Below are 11 crystals of space group I4/mmm with their Fermi velocity, mean nearest-neighbour distance and formation energy. Each value was computed in Quantum ESPRESSO at the PBEsol level.

| crystal | mean Fermi velocity (×10⁵ m/s) | mean nearest-neighbour distance (Å) | formation energy (eV/atom) |
|---|---|---|---|
| MoGe2 | 3.99 | 2.6662 | -0.240 |
| TaAs2 | 9.03 | 2.7599 | -0.314 |
| TiMo2 | 5.05 | 2.6761 | -0.164 |
| Nb2W | 5.46 | 2.7715 | -0.039 |
| InNi3 | 2.38 | 2.5739 | -0.065 |
| VAl2 | 2.72 | 2.6204 | -0.062 |
| NbAl2 | 4.33 | 2.7321 | -0.124 |
| NaSn2 | 8.30 | 3.1751 | -0.132 |
| CrCo2 | 2.69 | 2.4360 | 0.089 |
| AlAu2 | 11.54 | 2.7232 | -0.352 |
| Nb2Mo | 5.84 | 2.7558 | -0.101 |

Top of the range in mean nearest-neighbour distance: NaSn2, 3.1751 Å. Bottom: CrCo2, 2.4360 Å. A higher Fermi velocity usually goes with a larger mean nearest-neighbour distance in this table. Compare AlAu2 and Nb2W. AlAu2 has the higher Fermi velocity, 11.54 ×10⁵ m/s against 5.46 ×10⁵ m/s. Its mean nearest-neighbour distance, 2.7232 Å, is still smaller than the 2.7715 Å of Nb2W.